Listed below are 10 crystals of space group R3m that contain platinum together with their Young's modulus and lattice parameter a, as calculated in LAMMPS at the EAM level.

| crystal | Young's modulus (GPa) | a (Å) |
|---|---|---|
| Fe2NiPt | 120.0 | 2.59 |
| Co2Cu4Pt | 128.0 | 2.58 |
| Co2Cu2Pt | 135.8 | 2.58 |
| FeNiPdPt | 151.8 | 2.66 |
| Fe2Co3Pt3 | 155.2 | 2.64 |
| Co2NiPt | 156.5 | 2.59 |
| CoNi4Pd8Pt3 | 157.8 | 2.70 |
| Ni2Pd2Pt3 | 161.7 | 2.72 |
| Co2Ni2Pt | 164.1 | 2.57 |
| Co3Ni3Pt | 169.3 | 2.55 |

In this table there is no clear relation between the Young's modulus and the lattice parameter a. Averaged over the 7 crystals that contain nickel, the Young's modulus is 154.5 GPa. For the remaining crystals it is 139.7 GPa. For the Young's modulus, the extremes are Co3Ni3Pt (169.3 GPa) and Fe2NiPt (120.0 GPa), the former being the highest and the latter the lowest.